**Table: maximum zone-centre phonon frequency without LO shift and density of crystals of space group C2/m that contain sulfur**

For 8 crystals of space group C2/m that contain sulfur, the maximum zone-centre phonon frequency without LO shift and density were calculated with PBE+D3(BJ) in the unnamed code. The results are given below.

```
crystal   max. phonon at Γ, no LO shift (cm⁻¹)  density (g/cm³)
As2S3                                   338.31              4.0
HfPt2S6                                 343.22              7.3
Sb4Te3S3                                243.26              5.7
ZrHf2S6                                 329.41              5.4
Sn3Se4S2                                291.27              5.5
PtSnS4                                  329.91              6.0
Pt3Se4S2                                309.23              9.3
InS                                     290.18              5.3
```

At 343.22 cm⁻¹, the maximum zone-centre phonon frequency without LO shift of HfPt2S6 is the highest in the set. The maximum zone-centre phonon frequency without LO shift of Sb4Te3S3, 243.26 cm⁻¹, is the lowest. No consistent trend links the density to the maximum zone-centre phonon frequency without LO shift across these crystals.